Crystals that contain phosphorus, calculated band gap and minimum optical phonon frequency

Band gap and minimum optical phonon frequency were calculated for 9 crystals that contain phosphorus with r2SCAN in VASP and are collected below.

```
crystal,structure,band gap (eV),min. optical phonon at Γ (cm⁻¹)
AlP,wurtzite,2.30,112.6
FeP2,Pnnm,0.66,222.4
Ru2P,antifluorite,0.00,202.9
Fe3PO7,R3m,1.24,52.4
GaBP2,P-4m2,0.69,183.8
Ga4As3P,P-43m,1.25,88.5
MoP,I4_1md,0.00,149.7
MoP2,Cmc2_1,0.00,216.5
AlSiP,R3m,1.39,98.8
```

Range of minimum optical phonon frequency: from 52.4 cm⁻¹ for Fe3PO7 to 222.4 cm⁻¹ for FeP2. Where the minimum optical phonon frequency is higher, the band gap is mostly smaller. AlP and Fe3PO7 go against the trend. Minimum optical phonon frequency: 112.6 cm⁻¹ and 52.4 cm⁻¹. Band gap: 2.30 eV and 1.24 eV, so the band gap of AlP is larger.